I ran PBEsol calculations in Quantum ESPRESSO 7.5 for 17 crystals of space group R-3m that contain selenium. The table gives the resulting minimum optical phonon frequency and lattice parameter c for each of them.

| crystal | min. optical phonon at Γ (cm⁻¹) | c (Å) |
|---|---|---|
| K4SeS | 60 | 25.798 |
| RbLaSe2 | 66 | 23.513 |
| RbScSe2 | 77 | 23.370 |
| YTlSe2 | 48 | 22.817 |
| KYSe2 | 101 | 22.623 |
| AuIrSe2 | 64 | 21.743 |
| Pb2TeSe | 46 | 21.687 |
| NaInSe2 | 93 | 20.861 |
| NaYSe2 | 122 | 20.691 |
| MgPbSe2 | 67 | 20.304 |
| Mg2TeSe | 79 | 19.683 |
| InAgSe2 | 50 | 19.331 |
| LiSbSe2 | 62 | 19.321 |
| LiInSe2 | 79 | 19.250 |
| MgCdSe2 | 68 | 19.201 |
| LiYSe2 | 130 | 19.145 |
| Ge2SeS | -84 | 18.860 |

Sorting the table by lattice parameter c does not bring the minimum optical phonon frequency values into any recognizable order. I find a steady decrease in the minimum optical phonon frequency along LiYSe2 130 cm⁻¹, NaYSe2 122 cm⁻¹, KYSe2 101 cm⁻¹, a series in which just one element moves down a group.

If a frequency in this table is negative, read it as imaginary. I treat an imaginary frequency as a sign that the structure is not stable in the form given here.